Mean nearest-neighbour distance, density of states near the Fermi level and band gap for a set of crystals of space group Pmn2_1

This table gathers calculated values of mean nearest-neighbour distance, density of states near the Fermi level and band gap for 10 crystals of space group Pmn2_1. The calculations used rev-vdW-DF2 and were run in VASP. The mean atomic mass comes from the formula alone and needs no calculation.

| crystal | mean nearest-neighbour distance (Å) | DOS within 0.2 eV of the Fermi level (states/eV per atom) | mean atomic mass (u) | band gap (eV) |
|---|---|---|---|---|
| HgSnTeS | 2.7369 | 0.11 | 119.74 | 0.00 |
| CdSnTeS | 2.7218 | 0.07 | 97.69 | 0.00 |
| NiCuAuSn | 2.6786 | 0.44 | 109.48 | 0.00 |
| NiCuPdSn | 2.6644 | 0.50 | 86.84 | 0.00 |
| MnGeSeS | 2.5486 | 0.20 | 59.65 | 0.00 |
| CuGeSeS | 2.3268 | 0.44 | 61.80 | 0.00 |
| NbBrN | 2.1420 | 0.47 | 62.27 | 0.00 |
| NbNCl | 2.0862 | 0.41 | 47.45 | 0.00 |
| SiAs2C | 1.9898 | 0.09 | 47.48 | 0.00 |
| SiP2C | 1.9011 | 0.09 | 25.51 | 0.00 |

Crystals with a larger mean nearest-neighbour distance tend to have a higher mean atomic mass as well. Compare MnGeSeS and NbBrN: the mean nearest-neighbour distance is larger for MnGeSeS (2.5486 Å against 2.1420 Å), while the mean atomic mass of MnGeSeS is lower (59.65 u against 62.27 u). Among these crystals, HgSnTeS has the largest mean nearest-neighbour distance (2.7369 Å) and SiP2C the smallest (1.9011 Å). Some of the crystals considered here exist only on paper, and calculations like these cannot show whether all of them can be made.